## Gap between filled and empty levels and maximum atomic spin moment for a set of point defects in crystals that contain oxygen

For 15 point defects in crystals that contain oxygen, gap between filled and empty levels and maximum atomic spin moment were computed at the HSE06@PBE level using GPAW and are summarized in the table. Geometries were taken from a preceding PBEsol relaxation.

| crystal | crystal structure | defect | gap between filled and empty levels (eV) | max. spin moment of an atom (μB) |
|---|---|---|---|---|
| LiAlO2 | R-3m | Pb-doped, +1% biaxial strain in the (0001) plane, cell of 52 atoms | 1.23 | 0.26 |
| AlPO4 | I-4 | Sn-doped, cell of 30 atoms | 1.40 | 0.27 |
| HfO2 | P4_2/nmc | Hf vacancy, +3% biaxial strain in the (001) plane, cell of 23 atoms | 1.44 | 0.38 |
| LaB2ClO4 | P-1 | Ge-doped, cell of 32 atoms | 1.65 | 0.22 |
| Cd3TeO6 | P2_1/c | 8.33% N | 1.67 | 0.27 |
| GaPO4 | I-4 | P interstitial, cell of 31 atoms | 2.20 | 0.23 |
| In2Si2O7 | C2/m | 7.14% N | 2.32 | 0.26 |
| NaHO | P2_1/m | 25% F, +0.75% biaxial strain in the (010) plane | 2.36 | 0.18 |
| Ba3Sr3P4O16 | C2/m | Cl-doped, cell of 26 atoms | 2.39 | 0.26 |
| YNbO4 | P2_1 | Nb vacancy, cell of 23 atoms | 2.47 | 0.38 |
| Si3GeO8 | C2/m | 12.5% N | 2.63 | 0.30 |
| Ga3InO6 | Cm | 5.56% N | 2.86 | 0.30 |
| Al2O3 | R-3c | N-doped, cell of 40 atoms | 2.87 | 0.27 |
| GaNO4 | I-4 | Ge-doped, cell of 24 atoms | 2.90 | 0.24 |
| SiO2 | P1 | N-doped, cell of 24 atoms | 3.21 | 0.28 |

Within this table, gap between filled and empty levels does not follow maximum atomic spin moment in any evident way.